The values of band gap and lattice parameter b shown here for 6 crystals of space group Pmma that contain nitrogen were obtained from calculations with PBEsol, run in the unnamed plane-wave code.

| crystal | band gap (eV) | b (Å) |
|---|---|---|
| ZrHfTiAlN | 0.00 | 3.2207 |
| TaMoN2 | 0.00 | 2.9266 |
| ZrTaN2 | 0.00 | 3.0449 |
| LaTiNO2 | 0.74 | 3.8265 |
| LaHfNO2 | 1.28 | 3.9482 |
| LaZrNO2 | 1.32 | 3.9557 |

No consistent trend in band gap appears in the series LaTiNO2 0.74 eV, LaZrNO2 1.32 eV, LaHfNO2 1.28 eV, although only one element changes, each time to the next member of its group. In most pairs of crystals, the one with the larger band gap also has the larger lattice parameter b. Averaged over the 3 crystals that contain lanthanum, the band gap is 1.11 eV, while the remaining crystals average 0.00 eV.